I calculated the maximum atomic spin moment, Fermi velocity, degree of spin polarisation near the Fermi level and density of states near the Fermi level of 11 crystals of the CsCl type with r2SCAN. The program used was VASP. The results are collected in the table.

| crystal | max. spin moment of an atom (μB) | mean Fermi velocity (×10⁵ m/s) | degree of spin polarisation (%) | DOS within 0.2 eV of the Fermi level (states/eV per atom) |
|---|---|---|---|---|
| TmHg | 1.44 | 1.1 | 87.9 | 3.94 |
| ErMg | 2.78 | 1.5 | 56.2 | 2.41 |
| ErCd | 2.73 | 2.0 | 63.8 | 1.81 |
| IrRu | 1.41 | 5.6 | 24.8 | 1.15 |
| GdAg | 6.96 | 4.3 | 25.0 | 1.03 |
| CoPt | 2.22 | 4.4 | 77.2 | 0.77 |
| GdCd | 7.02 | 4.7 | 2.6 | 0.62 |
| TiCu | 0.67 | 4.0 | 11.4 | 0.55 |
| MnZn | 3.87 | 6.2 | 42.3 | 0.48 |
| MnPt | 4.11 | 7.4 | 31.5 | 0.45 |
| MnCd | 4.10 | 8.2 | 40.5 | 0.43 |

Most crystals with a higher density of states near the Fermi level show a lower Fermi velocity. This does not have to hold for every pair. The trend does not hold for IrRu and TiCu. IrRu has a density of states near the Fermi level of 1.15 states/eV per atom, while TiCu has 0.55 states/eV per atom. However, IrRu has a Fermi velocity of 5.6 ×10⁵ m/s, which is higher than the 4.0 ×10⁵ m/s of TiCu.